I computed the maximum gap near the Fermi level, change in volume per atom and distance to the site's neighbours for 9 point defects in crystals that contain boron with PBEsol, using GPAW, and collect the results in the following table.

| crystal | crystal structure | defect | max. gap near the Fermi level (eV) | change in volume (%) | mean distance to neighbours (Å) |
|---|---|---|---|---|---|
| AlBAs2 | P-4m2 | 8.33% Si | 0.23 | -0.518 | 2.35 |
| GaBAs2 | R3m | Si-doped, cell of 28 atoms | 0.30 | -0.965 | 2.34 |
| Al2BAs3 | P3m1 | Te-doped, cell of 24 atoms | 0.40 | 2.082 | 2.29 |
| Al2B3P5 | Cm | Si-doped, cell of 30 atoms | 0.43 | 2.616 | 2.26 |
| BAs | zinc blende | Sb-doped, cell of 32 atoms | 1.05 | 1.760 | 2.20 |
| MgTiB2O6 | R-3 | 25% Cu | 1.60 | -0.417 | 2.11 |
| B3SbAs2 | P3m1 | Si-doped, cell of 24 atoms | 0.61 | -0.657 | 2.06 |
| B4C | R-3m | 8.33% Si | 1.37 | 7.743 | 1.97 |
| LuBO3 | R-3c | 25% Zn | 3.71 | 3.797 | 1.82 |

In this table AlBAs2 with 8.33% Si has the largest distance to the site's neighbours, 2.35 Å, and LuBO3 with 25% Zn the smallest, 1.82 Å. Crystals with a larger maximum gap near the Fermi level mostly have a smaller distance to the site's neighbours. Not every pair follows this. For Sb-doped BAs the maximum gap near the Fermi level is 1.05 eV and for Si-doped B3SbAs2 it is 0.61 eV, so Sb-doped BAs has the larger maximum gap near the Fermi level, yet the distance to the site's neighbours of Sb-doped BAs, 2.20 Å, is larger than that of Si-doped B3SbAs2, 2.06 Å. The 3 crystals that contain aluminium have a mean distance to the site's neighbours of 2.30 Å. For the others the mean is 2.08 Å.